The density and effective hole mass of crystals that contain oxygen

Using LDA in CP2K 2026.2, the density and effective hole mass were calculated for 16 crystals that contain oxygen, and these values make up the table below.

```
crystal,density (g/cm³),hole mass (mₑ)
Si3SnO8 (P3m1),2.415,1.858
MgZrB2O6 (R-3),4.004,1.970
ZrAl2O5 (Cmcm),4.318,1.114
VInSi2O8 (I-4m2),4.896,2.046
CaLaScO4 (I4mm),4.905,1.266
YAsO4 (I4_1/amd),4.992,2.617
ZrTiGe2O6 (P4/mmm),5.150,1.502
CdSiH2O4 (Pm),5.374,1.208
MgGaInO4 (Imma),5.630,1.306
ScGa2InO6 (P-3m1),5.935,2.225
Sb2O3 (Fd-3m),5.999,1.978
ZrTiSn2O6 (I4mm),6.055,0.448
ZrGe3O8 (C2/m),6.109,1.530
AlBi3O6 (R3),8.988,1.543
Bi2O3 (Fd-3m),9.114,2.554
PbO (Pbcm),10.187,2.162
```

Knowing the density of a crystal in this table does not give a clear indication of its effective hole mass. Although the density of Sb2O3 (5.999 g/cm³) is almost equal to that of ZrTiSn2O6 (6.055 g/cm³), the two crystals differ clearly in effective hole mass, with 1.978 mₑ and 0.448 mₑ.